## Net spin moments per atom of crystals that contain manganese

For this table we took 10 crystals that contain manganese and ran LDA calculations in SIESTA to get their net spin moments per atom. Before any of this, the crystal structures had been relaxed with PBEsol. Unlike the other columns, the mean atomic mass needed no calculation, since the formula fixed it.

| crystal | structure | net moment per atom (μB) | mean atomic mass (u) |
|---|---|---|---|
| Na2VMn3O8 | R-3m | 0.7 | 27.84 |
| VMnInB2 | C2/m | 0.0 | 48.46 |
| MnCoAs4 | P2/m | 0.1 | 68.93 |
| MnCoNi5Pt | Pmmm | 0.9 | 75.30 |
| MnPbAsF | P4/nmm | 0.0 | 89.01 |
| CaMnZn2 | P4/nmm | 0.7 | 56.44 |
| Mn2ZnAl | P4/mmm | 1.2 | 50.56 |
| MnCrIr6Si8 | R3 | 0.2 | 92.81 |
| MnNiSb | half-Heusler | 1.3 | 78.46 |
| Ba2MnFeO6 | P4/mmm | 0.7 | 48.14 |

Here net spin moment per atom did not follow mean atomic mass in either direction in any clear way. The mean atomic mass alone did not settle the net spin moment per atom. VMnInB2 at 48.46 u and Ba2MnFeO6 at 48.14 u were close in mean atomic mass, yet their net spin moments per atom were 0.0 μB and 0.7 μB.